The table below lists the ionisation energy, band gap and electron affinity of 7 sheets that contain mercury. All values were calculated with HSE06@PBE in GPAW. Structures were relaxed with PBE first, and the properties were then calculated on those fixed structures with a different method.

| crystal | ionisation energy (eV) | band gap (eV) | electron affinity (eV) |
|---|---|---|---|
| Au2HgSiS4 | 6.04 | 1.8 | 4.22 |
| Hg2WO4 | 7.24 | 4.0 | 3.22 |
| Hg2MoO4 | 7.67 | 3.5 | 4.14 |
| MgHgBr4 | 7.78 | 3.2 | 4.60 |
| MgCdHg2Br8 | 7.83 | 3.2 | 4.61 |
| ZnHgCl4 | 8.37 | 3.8 | 4.61 |
| CaHgCl4 | 8.69 | 3.9 | 4.81 |

Crystals with a higher ionisation energy tend to have a larger electron affinity as well, though the trend has exceptions. Compare Hg2WO4 with Au2HgSiS4. The ionisation energy is 7.24 eV for Hg2WO4 and 6.04 eV for Au2HgSiS4, so Hg2WO4 has the higher ionisation energy. Even so, its electron affinity is smaller: 3.22 eV against 4.22 eV. The electron affinity spans a range from 3.22 eV for Hg2WO4 up to 4.81 eV for CaHgCl4, which mark the smallest and largest values in the set.